# The mean nearest-neighbour distance and surface energy of films with (11-20) faces

The values in the table below are the mean nearest-neighbour distance and surface energy of 18 films with (11-20) faces, calculated with PET-OMAD-S using UPET.

| crystal | crystal structure | film | mean nearest-neighbour distance (Å) | surface energy (J/m²) |
|---|---|---|---|---|
| ScTiCN(11-20) | R3m | 9.4 Å | 2.03 | 2.87 |
| TaWN2(11-20) | P-6m2 | 8.7 Å | 2.11 | 2.42 |
| HfMoN2(11-20) | P-6m2 | 8.8 Å | 2.10 | 2.29 |
| CuPt(11-20) | R-3m | 5.5 Å | 2.54 | 2.17 |
| MoN(11-20) | WC type | 8.5 Å | 2.10 | 2.08 |
| MgBC(11-20) | P-6m2 | 7.1 Å | 1.85 | 1.69 |
| InAlN2(11-20) | P3m1 | 6.6 Å | 1.90 | 1.49 |
| SiGe2Pb3(11-20) | P3m1 | 9.0 Å | 2.72 | 0.63 |
| Ga2SbP(11-20) | R3m | 6.1 Å | 2.41 | 0.58 |
| BaSi2(11-20) | P6/mmm | 8.1 Å | 2.73 | 0.47 |
| ZnCuSe2(11-20) | R3m | 5.8 Å | 2.34 | 0.46 |
| Zn3Se2S(11-20) | P3m1 | 6.0 Å | 2.33 | 0.45 |
| Zn2SeS(11-20) | P3m1 | 5.9 Å | 2.30 | 0.41 |
| InSb(11-20) | wurtzite | 9.4 Å | 2.80 | 0.38 |
| BaSn5(11-20) | P6/mmm | 5.3 Å | 3.11 | 0.35 |
| Pb4TeSeS2(11-20) | R3m | 4.4 Å | 2.78 | 0.25 |
| SnPbSeS(11-20) | R3m | 4.3 Å | 2.66 | 0.23 |
| ZnHgTeSe(11-20) | P3m1 | 6.5 Å | 2.49 | 0.23 |

The surface energy tends to move opposite to the mean nearest-neighbour distance, in the sense that crystals whose mean nearest-neighbour distance is larger mostly have a lower surface energy. CuPt(11-20) and Zn2SeS(11-20) go against the trend. With a mean nearest-neighbour distance of 2.54 Å, CuPt(11-20) lies above Zn2SeS(11-20) at 2.30 Å, while its surface energy is higher, at 2.17 J/m² against 0.41 J/m². Of all the crystals in the table, BaSn5(11-20) has the largest mean nearest-neighbour distance, at 3.11 Å, while MgBC(11-20) has the smallest, at 1.85 Å.